Crystals of space group P2_1 and their longitudinal speed of sound and density

For 16 crystals of space group P2_1, the table gives the longitudinal speed of sound and density. These values come from calculations with PET-OMat-S, carried out in UPET. The mean atomic mass in the table is taken from the formula rather than from the calculations.

| crystal | longitudinal speed of sound (km/s) | mean atomic mass (u) | density (g/cm³) |
|---|---|---|---|
| CoIrSiGe | 4.39 | 88 | 10.98 |
| Pt2BiP3 | 4.73 | 115 | 10.44 |
| CuAgPdSn | 3.82 | 99 | 9.85 |
| NiRuGe2 | 5.05 | 76 | 9.20 |
| Pd2Sb2PI | 3.86 | 102 | 7.46 |
| CoPdSi2 | 5.88 | 55 | 7.31 |
| Pd2Sb2PBr | 3.96 | 95 | 7.24 |
| Mn2AlSb | 4.90 | 65 | 6.88 |
| Pd2Sb2PCl | 3.84 | 87 | 6.87 |
| Co2SbAsS2 | 5.85 | 63 | 6.72 |
| Fe2SbAsS2 | 6.51 | 62 | 6.61 |
| CrMoSi2 | 7.04 | 51 | 6.32 |
| Al2CoCu | 6.27 | 44 | 5.77 |
| CrWO6 | 5.40 | 41 | 5.12 |
| AlInAg2Se4 | 3.39 | 84 | 5.08 |
| NaBiP2Se6 | 2.45 | 77 | 4.74 |

The highest longitudinal speed of sound in the table belongs to CrMoSi2, at 7.04 km/s, and the lowest to NaBiP2Se6, at 2.45 km/s. There is an inverse tendency here: a higher mean atomic mass usually comes with a lower longitudinal speed of sound.

The tendency does not always hold. For Pt2BiP3 the mean atomic mass is 115 u, for NaBiP2Se6 it is 77 u. The longitudinal speed of sound of Pt2BiP3 is 4.73 km/s, which is higher than the 2.45 km/s of NaBiP2Se6. Consider the series Pd2Sb2PCl 3.84 km/s, Pd2Sb2PBr 3.96 km/s, Pd2Sb2PI 3.86 km/s. Only one element changes, moving down its group, and the longitudinal speed of sound does not follow a single direction.